The following table gathers 15 point defects in crystals that contain ruthenium. For each of them, the distance to the site's neighbours and change in volume per atom were obtained by calculation with PBE in Quantum ESPRESSO 7.5.

```
crystal     crystal structure                                                            defect  mean distance to neighbours (Å)  change in volume (%)
RuSe2                    Pnnm                                                             25% I                             2.75                  11.5
RuMoN2               P6_3/mmc                                                            25% Sn                             2.71                   8.3
LaRu3Si2               P6/mmm                                                            25% Ga                             2.54                   1.3
Al4NiCu2Ru               Cmmm                                                            25% Pd                             2.76                   1.2
RuSb2                    Pnnm                                                            25% Sn                             2.93                   1.0
RuSi                    P2_13                                                          12.5% Re                             2.72                   0.7
RuTe2                    Pa-3                                         I-doped, cell of 24 atoms                             2.79                   0.2
Al4RuMo                  Cmmm                                        Zn-doped, cell of 36 atoms                             2.87                  −0.1
LaAl2Ru2B              P4/mmm                                                           12.5% C                             2.05                  −0.4
RuSbAs                 Pmn2_1  P-doped, −1% biaxial strain in the (010) plane, cell of 24 atoms                             2.46                  −0.4
LaRu3B2                P6/mmm                                                           16.7% Y                             3.15                  −0.5
Al2Ru                  I4/mmm                                        Mn-doped, cell of 27 atoms                             2.77                  −0.6
Al4Cu2PtRu               Cmm2                                                            25% Fe                             2.70                  −1.2
NbRu3                  P4/mmm                 16.7% Cu, −1.6% biaxial strain in the (001) plane                             2.72                  −1.6
Al4Ni2AgRu               R-3m                                                            25% Si                             2.73                  −1.6
```

In this set of crystals, knowing the change in volume per atom tells us little about the distance to the site's neighbours. The two show no clear connection. Of all the crystals in the table, LaRu3B2 with 16.7% Y has the largest distance to the site's neighbours, 3.15 Å, and LaAl2Ru2B with 12.5% C the smallest, 2.05 Å.